## Table of work function and surface energy for films with (100) faces

Listed here are 11 films with (100) faces together with their work function and surface energy, as calculated in Quantum ESPRESSO at the PBEsol level.

```
crystal         crystal structure    film  work function (eV)  surface energy (J/m²)
TeSe(100)                      C2   5.6 Å               5.453                    0.3
KNi2Sb2P2(100)               Immm  12.6 Å               3.922                    0.9
NaPd3(100)                 I4/mmm   7.9 Å               4.065                    1.0
Si9C(100)                    Imm2   7.3 Å               4.888                    1.4
Hf4N3(100)                 I4/mmm   4.5 Å               2.688                    1.8
Al2NiCu(100)                 Imm2   4.1 Å               4.578                    1.8
Ni2SiGe(100)               Pmn2_1  10.1 Å               4.795                    1.9
TiAl3(100)                 I4/mmm   5.7 Å               4.426                    2.0
NiSi(100)                    Pnma  12.8 Å               4.888                    2.4
AlCoRu(100)                  I4mm   4.3 Å               4.298                    2.9
Sc4AlN5(100)                 C2/m   9.0 Å               3.402                    3.6
```

Within this set, the work function and the surface energy vary largely independently of each other. Of the crystals listed, Sc4AlN5(100) has the highest surface energy (3.6 J/m²) and TeSe(100) the lowest (0.3 J/m²). Splitting the table, the 4 crystals that contain aluminium give a mean surface energy of 2.6 J/m², while the others give 1.4 J/m².